Calculated surface energy and density of states near the Fermi level of films with (100) faces that contain boron

The following entries cover 12 films with (100) faces that contain boron. Their surface energy and density of states near the Fermi level are calculated values, obtained with PBE in GPAW.

<table>
<tr><th>crystal</th><th>crystal structure</th><th>film</th><th>surface energy (J/m²)</th><th>DOS within 0.2 eV of the Fermi level (states/eV per atom)</th></tr>
<tr><td>YB4(100)</td><td>P4/mbm</td><td>10.6 Å</td><td>2.472</td><td>0.24</td></tr>
<tr><td>ScBN2(100)</td><td>C2/m</td><td>10.1 Å</td><td>1.558</td><td>0.15</td></tr>
<tr><td>B3AsN2(100)</td><td>C2/m</td><td>5.4 Å</td><td>0.117</td><td>0.08</td></tr>
<tr><td>TiNbB2(100)</td><td>Pmn2_1</td><td>6.2 Å</td><td>3.267</td><td>0.59</td></tr>
<tr><td>Ir2B3(100)</td><td>C2/m</td><td>20.9 Å</td><td>1.264</td><td>0.28</td></tr>
<tr><td>W4BO(100)</td><td>I-4m2</td><td>8.7 Å</td><td>1.975</td><td>0.52</td></tr>
<tr><td>Mo3B2(100)</td><td>P4/mbm</td><td>6.0 Å</td><td>3.085</td><td>0.51</td></tr>
<tr><td>ScNbB2(100)</td><td>Pmn2_1</td><td>9.5 Å</td><td>2.516</td><td>0.58</td></tr>
<tr><td>LuNi2B2C(100)</td><td>I4/mmm</td><td>6.9 Å</td><td>2.244</td><td>0.53</td></tr>
<tr><td>CoB(100)</td><td>Pnma</td><td>5.2 Å</td><td>3.002</td><td>0.85</td></tr>
<tr><td>OsB2(100)</td><td>Pmmn</td><td>7.2 Å</td><td>2.568</td><td>0.29</td></tr>
<tr><td>FeCoB2(100)</td><td>Pmn2_1</td><td>7.5 Å</td><td>2.985</td><td>0.62</td></tr>
</table>

Crystals with a higher surface energy tend to have a higher density of states near the Fermi level as well, although the relation is not strict. One exception is Mo3B2(100): its surface energy of 3.085 J/m² is higher than the 2.516 J/m² of ScNbB2(100), but its density of states near the Fermi level, 0.51 states/eV per atom, is lower than that of ScNbB2(100), 0.58 states/eV per atom. YB4(100) and ScNbB2(100) have almost the same surface energy (2.472 J/m² and 2.516 J/m²), but their densities of states near the Fermi level differ clearly: 0.24 states/eV per atom against 0.58 states/eV per atom. In this table the highest surface energy belongs to TiNbB2(100) (3.267 J/m²) and the lowest to B3AsN2(100) (0.117 J/m²).